Below you will find 6 crystals of two elements, together with their density, band gap and volume per atom. These numbers were calculated using VASP and r2SCAN+SOC.

| crystal | structure | density (g/cm³) | band gap (eV) | volume per atom (Å³) |
|---|---|---|---|---|
| AlN | rock salt | 4.15 | 5.54 | 8.21 |
| AlSb | zinc blende | 4.18 | 1.28 | 29.56 |
| SnSe | rock salt | 6.07 | 0.19 | 27.04 |
| ScRu | CsCl type | 7.39 | 0.00 | 16.41 |
| PbS | NiAs type | 7.45 | 0.00 | 26.67 |
| YRh | CsCl type | 7.97 | 0.00 | 19.98 |

There is a tendency here: the larger the band gap, the lower the density. It does not hold for every pair.